## Results for crystals of four elements: band gaps

The following table gives the band gaps of 12 crystals of four elements, as calculated in GPAW with HSE06@PBE. Structural relaxation was done in advance with PBE+D3(BJ), and these calculations start from the relaxed structures. The mean atomic mass is taken from the formula of each crystal and was not calculated.

```
crystal             band gap (eV)  mean atomic mass (u)
InSbTeSe2 (R3m)             0.488                 104.4
BiAsTeSe2 (R3m)             0.766                 113.9
Zr3HfSe7S (P3m1)            0.969                  86.4
WMoTeSe3 (Pmn2_1)           1.116                 107.4
ZrHfSeS5 (Pm)               1.365                  63.6
SiGeAs2Cl2 (C2)             1.515                  53.6
MgAu2SiS4 (Pmn2_1)          2.584                  71.8
YTaBr2Cl6 (P1)              2.992                  64.2
LiS2ClO2 (Imm2)             3.272                  23.1
Zn3Bi2S2Cl8 (C2/m)          3.683                  64.1
CdBiClO2 (P2_1/m)           3.997                  77.8
K2CaH2Br2 (P4/mmm)          4.828                  40.0
```

- The largest band gap in the table belongs to K2CaH2Br2 (4.828 eV), and the smallest belongs to InSbTeSe2 (0.488 eV).
- The band gap and the mean atomic mass mostly move in opposite directions. A crystal with a larger band gap usually has a lower mean atomic mass.
- Compare CdBiClO2 and SiGeAs2Cl2: the band gap is larger for CdBiClO2 (3.997 eV as opposed to 1.515 eV), yet the mean atomic mass of CdBiClO2 is higher, at 77.8 u against 53.6 u.
- The 5 crystals that contain selenium have a mean band gap of 0.941 eV. For the others, the mean is 3.267 eV.